### The gap between filled and empty levels and maximum atomic spin moment of sulfur-doped crystals

For 8 sulfur-doped crystals, the gap between filled and empty levels and maximum atomic spin moment were calculated with r2SCAN using VASP, and the results are collected in the following table. Before these calculations, all structures were relaxed with PBEsol.

```
crystal	crystal structure	defect	gap between filled and empty levels (eV)	max. spin moment of an atom (μB)
GdTaO4	C2/c	S-doped, cell of 24 atoms	3.76	6.752
LiH2N	I-4	S-doped, cell of 32 atoms	1.55	0.271
Mg3Br4F2	I4/mmm	S-doped, cell of 36 atoms	1.54	0.507
Rb2ICl	P4/mmm	S-doped, cell of 32 atoms	1.05	0.488
Al3B5N8	Cm	S-doped, cell of 32 atoms	0.82	0.234
Sr2BBrN2	R-3m	S-doped, cell of 24 atoms	0.00	0.195
LiCl	rock salt	S-doped, cell of 54 atoms	0.00	0.466
Mg2PCl	P-6m2	S-doped, cell of 32 atoms	0.00	0.064
```

A tendency can be seen for the gap between filled and empty levels to be larger in crystals whose maximum atomic spin moment is larger. Compared with S-doped LiH2N, S-doped Rb2ICl has the larger maximum atomic spin moment (0.488 μB against 0.271 μB). Even so, its gap between filled and empty levels is smaller: 1.05 eV against 1.55 eV. In the comparison of S-doped LiCl with S-doped Al3B5N8, the tendency is broken once more. Here S-doped LiCl has the larger maximum atomic spin moment of the two, at 0.466 μB against 0.234 μB, whereas its gap between filled and empty levels of 0.00 eV is smaller than the 0.82 eV of S-doped Al3B5N8. Averaged over the 3 crystals that contain chlorine, the gap between filled and empty levels is 0.35 eV. For the remaining crystals the mean is 1.53 eV.